# Volume per atom, elastic constant C12 and formation energy, calculated for crystals of two elements

For 16 crystals of two elements, volume per atom, elastic constant C12 and formation energy were calculated with r2SCAN+rVV10 in VASP, and the table gives the results.

| crystal | structure | volume per atom (Å³) | C12 (GPa) | formation energy (eV/atom) |
|---|---|---|---|---|
| HgTe | wurtzite | 35.006 | 37 | -0.15 |
| FePt | CsCl type | 14.079 | 255 | -0.18 |
| InSb | wurtzite | 34.768 | 33 | -0.19 |
| Mg2Sn | antifluorite | 25.648 | 27 | -0.24 |
| NiSi2 | fluorite | 12.925 | 144 | -0.36 |
| AlCo | CsCl type | 11.163 | 135 | -0.57 |
| WSe2 | P6_3/mmc | 20.670 | 43 | -0.61 |
| Al2Ru | I4/mmm | 13.662 | 119 | -0.75 |
| CdS | zinc blende | 25.135 | 58 | -0.81 |
| TiAs | rock salt | 17.228 | 42 | -0.98 |
| BN | P-6m2 | 8.782 | 209 | -1.45 |
| BN | R3m | 8.748 | 203 | -1.45 |
| TiN | rock salt | 9.473 | 137 | -2.06 |
| HfN | rock salt | 11.428 | 123 | -2.07 |
| ZrN | rock salt | 12.015 | 117 | -2.07 |
| WO3 | P4/nmm | 13.859 | 204 | -2.27 |

FePt has the highest elastic constant C12 in the table, 255 GPa. The lowest belongs to Mg2Sn, with 27 GPa. Crystals with a higher elastic constant C12 mostly have a smaller volume per atom. An exception is FePt. Its elastic constant C12, 255 GPa, is higher than that of AlCo, 135 GPa, but its volume per atom, 14.079 Å³, is larger than the 11.163 Å³ of AlCo. For TiN 137 GPa, ZrN 117 GPa, HfN 123 GPa, which differ only in one element from the same group, the elastic constant C12 follows no single direction.